The table lists the defect formation energy and outward shift of the neighbours of 15 zinc vacancies, calculated with PBEsol in VASP.

\begin{tabular}{lrrrr}
\hline
crystal & crystal structure & defect & defect formation energy (eV) & mean outward shift of neighbours (Å) \\
\hline
ZnCdSeS & Pmc2\_1 & Zn vacancy, cell of 31 atoms & 3.531 & -0.10 \\
Zn4Te3S & P-43m & Zn vacancy, cell of 31 atoms & 2.214 & -0.15 \\
MgZn5Se6 & Pmm2 & Zn vacancy (site 2 of 3), cell of 23 atoms & 3.315 & -0.15 \\
Zn3SeS2 & R3m & Zn vacancy (site 5 of 6), cell of 35 atoms & 3.584 & -0.08 \\
MgZn2O3 & P31m & Zn vacancy (site 2 of 2), cell of 35 atoms & 6.089 & 0.18 \\
TiZn & CsCl type & Zn vacancy, cell of 31 atoms & 1.935 & -0.13 \\
Mg3Zn5S8 & Pm & Zn vacancy (site 5 of 5), cell of 31 atoms & 4.300 & 0.01 \\
MgZn4Cd3O8 & P3m1 & Zn vacancy (site 1 of 2), cell of 31 atoms & 5.534 & 0.25 \\
ZnNi & P4/mmm & Zn vacancy, cell of 31 atoms & 2.201 & -0.04 \\
ZnIn2S4 & – & Zn vacancy, sheet, cell of 27 atoms & 4.013 & 0.14 \\
ZnHgSeS & R3m & Zn vacancy, cell of 27 atoms & 2.387 & 0.01 \\
ZnRu2Ge & P4/mmm & Zn vacancy, cell of 31 atoms & 2.574 & 0.02 \\
ZnSb2O6 & P4\_2/mnm & Zn vacancy, cell of 35 atoms & 6.781 & 0.02 \\
MgZnSe2 & P3m1 & Zn vacancy (site 1 of 3), cell of 35 atoms & 3.583 & -0.09 \\
MgZn4CdO6 & P3m1 & Zn vacancy (site 3 of 4), cell of 35 atoms & 5.237 & 0.31 \\
\hline
\end{tabular}

- Crystals with a larger outward shift of the neighbours mostly have a higher defect formation energy as well.
- Compare the Zn vacancy in ZnNi and the Zn vacancy in MgZn5Se6. The outward shift of the neighbours is -0.04 Å for the Zn vacancy in ZnNi and -0.15 Å for the Zn vacancy in MgZn5Se6, and the defect formation energy is 2.201 eV for the Zn vacancy in ZnNi and 3.315 eV for the Zn vacancy in MgZn5Se6. The crystal with the larger outward shift of the neighbours thus has the lower defect formation energy, against the tendency.
- The extremes of defect formation energy are 6.781 eV for the Zn vacancy in ZnSb2O6 and 1.935 eV for the Zn vacancy in TiZn.

Conventions: neutral defects, atoms exchanged with the pure elements.